Below you'll find 10 crystals of space group Pnma that contain silicon with their minimum optical phonon frequency, maximum zone-centre phonon frequency without LO shift and mean nearest-neighbour distance. These are calculated values. The method was PET-OMAD-S, run in UPET.

```
crystal  min. optical phonon at Γ (cm⁻¹)  max. phonon at Γ, no LO shift (cm⁻¹)  mean nearest-neighbour distance (Å)
SrCaSi                                73                                239.99                                3.085
Ca2Si                                 96                                262.30                                2.998
HfSi                                 109                                394.85                                2.569
ScPdSi                               102                                359.12                                2.565
HfPtSi                                79                                381.21                                2.549
HfPdSi                               104                                358.97                                2.549
TaPtSi                                72                                408.92                                2.464
ZrNiSi                               125                                400.51                                2.460
HfNiSi                               109                                397.69                                2.448
NiSi                                 154                                409.23                                2.266
```

The largest mean nearest-neighbour distance belongs to SrCaSi, with 3.085 Å. The smallest belongs to NiSi, with 2.266 Å. Mean nearest-neighbour distance and maximum zone-centre phonon frequency without LO shift mostly move in opposite directions. Where the mean nearest-neighbour distance is larger, the maximum zone-centre phonon frequency without LO shift is usually lower. Compare HfSi with HfPdSi. HfSi has the larger mean nearest-neighbour distance of the two, 2.569 Å against 2.549 Å. Its maximum zone-centre phonon frequency without LO shift is still higher, 394.85 cm⁻¹ against 358.97 cm⁻¹.